The table lists the band gaps of 14 crystals of space group I-42m, calculated with mBJ in VASP. The crystal structures were relaxed beforehand with a different method, r2SCAN. Mean atomic masses are taken from the formulas, while all other values are calculated.

```
crystal     band gap (eV)  mean atomic mass (u)
BeAl2SiN4             4.9                  18.4
NaLaZr2O6             4.1                  44.0
K3TaO8                5.5                  35.5
Cu2HgSiTe4            0.5                 108.3
Rb3TaO8               5.4                  47.1
ZnAu2SiS4             1.3                  77.0
NaLaHf2O6             4.2                  61.5
NaLaTi2O6             3.0                  35.4
ScTi2AgO6             1.7                  34.5
ZnAu2GeS4             0.6                  82.5
LuYAl2O6              5.3                  41.4
Zr2HfTiO8             4.4                  44.7
MgZnSn2As4            0.5                  78.3
Cu2HgGeS4             0.6                  66.1
```

The series NaLaTi2O6 3.0 eV, NaLaZr2O6 4.1 eV, NaLaHf2O6 4.2 eV changes only one element, down its group, and the band gap increases each time. Most crystals with a higher mean atomic mass show a smaller band gap, although the pattern is not strict. The tendency does not hold for Rb3TaO8 and ScTi2AgO6. With 47.1 u against 34.5 u, Rb3TaO8 leads in mean atomic mass, while its band gap of 5.4 eV is larger than the 1.7 eV of ScTi2AgO6. For the 8 crystals that contain oxygen, the mean band gap comes to 4.2 eV. The remaining crystals average 1.4 eV. It is not clear from calculations of this kind whether all of these crystals can be made. Some are known only on paper.